**Crystals that contain nickel: elastic constant C13 and minimum optical phonon frequency**

Using UPET and PET-OMat-S, the elastic constant C13 and minimum optical phonon frequency were calculated for 9 crystals that contain nickel. The results are tabulated below.

| crystal | C13 (GPa) | min. optical phonon at Γ (cm⁻¹) |
|---|---|---|
| Ni3Pt3Si2Ge (P-6) | 166.3 | 78.58 |
| Al3Ni2Ag (P4/mmm) | 111.2 | 73.80 |
| NiCuSn (P3m1) | 94.3 | 88.40 |
| Ni3Ge2 (P-6m2) | 93.6 | 94.59 |
| Co10NiPd (P3m1) | 77.2 | 38.10 |
| Ni2Pd (P6_3/mmc) | 74.8 | -63.12 |
| Al10NiW (P312) | 71.1 | 74.19 |
| Ba2FeNiO6 (P4/mmm) | 69.2 | 95.54 |
| TiNiBi2S6 (R3) | 36.2 | 58.17 |

The highest elastic constant C13 in the table belongs to Ni3Pt3Si2Ge (166.3 GPa), and the lowest to TiNiBi2S6 (36.2 GPa). Comparing the elastic constant C13 with the minimum optical phonon frequency across the table reveals no consistent pattern. By convention, imaginary phonon frequencies are reported in the table as negative numbers. A structure with such a frequency is not stable in its present form. Calculations of this type leave open whether all of these crystals can be made, and a number of them exist only on paper.